PBEsol calculations in the unnamed plane-wave code give the distance to the site's neighbours, maximum gap near the Fermi level and change in volume per atom shown below for 8 point defects in crystals that contain zinc.

| crystal | crystal structure | defect | mean distance to neighbours (Å) | max. gap near the Fermi level (eV) | change in volume (%) |
|---|---|---|---|---|---|
| Mg2Zn2HgSe5 | I-4m2 | I-doped, cell of 50 atoms | 2.9189 | 0.8 | 2.04 |
| ZnAg2SiTe4 | I-4 | Ga-doped, cell of 40 atoms | 2.6210 | 0.6 | 0.14 |
| ZnCdHgS3 | Cm | As-doped, cell of 36 atoms | 2.5431 | 0.4 | 0.54 |
| CdZnS2 | R3m | Ga-doped, cell of 32 atoms | 2.4125 | 0.9 | 1.36 |
| ZnAl2O4 | spinel | S-doped, cell of 28 atoms | 2.2232 | 2.8 | 4.54 |
| Mg2ZnO3 | P-3m1 | In-doped, cell of 54 atoms | 2.1894 | 2.8 | 2.46 |
| BaZn2O3 | Immm | 5.56% In | 2.1346 | 1.4 | 1.77 |
| Mg5ZnO6 | Amm2 | 3.33% Li | 2.0993 | 2.3 | −0.42 |

For the 4 entries that contain oxygen, the mean maximum gap near the Fermi level comes to 2.3 eV, compared with 0.7 eV for the rest. Where the distance to the site's neighbours is larger, the maximum gap near the Fermi level is usually smaller. This does not hold for I-doped Mg2Zn2HgSe5 and As-doped ZnCdHgS3. Although I-doped Mg2Zn2HgSe5 has the larger distance to the site's neighbours (2.9189 Å against 2.5431 Å), its maximum gap near the Fermi level of 0.8 eV is larger than the 0.4 eV of As-doped ZnCdHgS3. In a further exception, the distance to the site's neighbours of S-doped ZnAl2O4 is larger than that of BaZn2O3 with 5.56% In, 2.2232 Å against 2.1346 Å, while its maximum gap near the Fermi level is larger, 2.8 eV against 1.4 eV.